**Computed effective hole mass and minimum direct gap for crystals of space group Cmcm**

This table gives calculated effective hole mass and minimum direct gap for 13 crystals of space group Cmcm. The calculations used PBEsol and were run in the unnamed code.

| crystal | hole mass (mₑ) | minimum direct gap (eV) |
|---|---|---|
| BiPO4 | 0.717 | 4.068 |
| SrMgO2 | 1.149 | 3.565 |
| Li2CrO4 | 1.926 | 2.473 |
| KAuS | 0.826 | 2.140 |
| KAg2I3 | 0.637 | 2.025 |
| InPbI3 | 0.995 | 1.669 |
| BaCdSO | 0.620 | 1.634 |
| Y2TlCuS4 | 0.662 | 1.094 |
| RbY2CuS4 | 0.640 | 1.037 |
| KY2CuS4 | 0.639 | 1.006 |
| NaY2CuS4 | 0.640 | 0.948 |
| ThZnSe3 | 0.263 | 0.671 |
| Si | 0.296 | 0.485 |

The effective hole mass is largest for Li2CrO4 (1.926 mₑ) and smallest for ThZnSe3 (0.263 mₑ). There is a clear tendency here. Where the effective hole mass is larger, the minimum direct gap is usually larger too. NaY2CuS4 and BaCdSO run the other way. The effective hole mass of NaY2CuS4, at 0.640 mₑ, is larger than the 0.620 mₑ of BaCdSO, yet the minimum direct gap of NaY2CuS4 is smaller, at 0.948 eV against 1.634 eV. Another exception is Y2TlCuS4 compared with KAg2I3. Its effective hole mass is larger, 0.662 mₑ against 0.637 mₑ. Its minimum direct gap, at 1.094 eV, is nonetheless smaller than that of KAg2I3, at 2.025 eV. The mean effective hole mass is 1.103 mₑ among the 4 crystals that contain oxygen and 0.622 mₑ among the others.